### Crystals of space group Pm-3m: mean nearest-neighbour distance and density

The following table presents calculated values of the mean nearest-neighbour distance and density for 12 crystals of space group Pm-3m. The calculations were performed in GPAW 26.7.0 with PBEsol. The column for the mean atomic mass is derived from the formula of each crystal rather than from the calculations.

| crystal | mean nearest-neighbour distance (Å) | density (g/cm³) | mean atomic mass (u) |
|---|---|---|---|
| ZrHf3N4 | 2.26 | 12.31 | 85.34 |
| Fe3ReN | 2.03 | 11.65 | 73.55 |
| LaRh3B | 2.29 | 10.00 | 91.69 |
| Y3BiSe4 | 2.91 | 6.69 | 98.95 |
| Tl4BrCl3 | 3.19 | 6.40 | 125.47 |
| Ba3BiN | 2.98 | 6.34 | 127.00 |
| Li3TaTe4 | 2.91 | 5.97 | 89.02 |
| SrMg3O4 | 2.28 | 3.91 | 28.07 |
| Ca3ZnF8 | 2.26 | 3.73 | 28.13 |
| Ca3SbCl3 | 2.94 | 2.84 | 49.76 |
| Na3ClO | 2.43 | 2.22 | 24.08 |
| Li4Cl3F | 2.45 | 2.15 | 19.14 |

Of the crystals in the table, ZrHf3N4 has the highest density (12.31 g/cm³) and Li4Cl3F the lowest (2.15 g/cm³). As a general tendency, rather than a rule, the crystals with a higher mean atomic mass are also those with a higher density.

Compared with ZrHf3N4, Ba3BiN has the higher mean atomic mass (127.00 u against 85.34 u) and nevertheless the lower density (6.34 g/cm³ against 12.31 g/cm³), contrary to the tendency. Despite having heavier atoms, Ba3BiN is less dense than ZrHf3N4. Density being the ratio of mean atomic mass to volume per atom, the explanation lies in the volumes: each atom of Ba3BiN takes up 33.27 Å³, while each atom of ZrHf3N4 takes up 11.51 Å³. Separating the 3 crystals that contain nitrogen from the remainder gives mean values of the density of 10.10 g/cm³ and 4.88 g/cm³, respectively.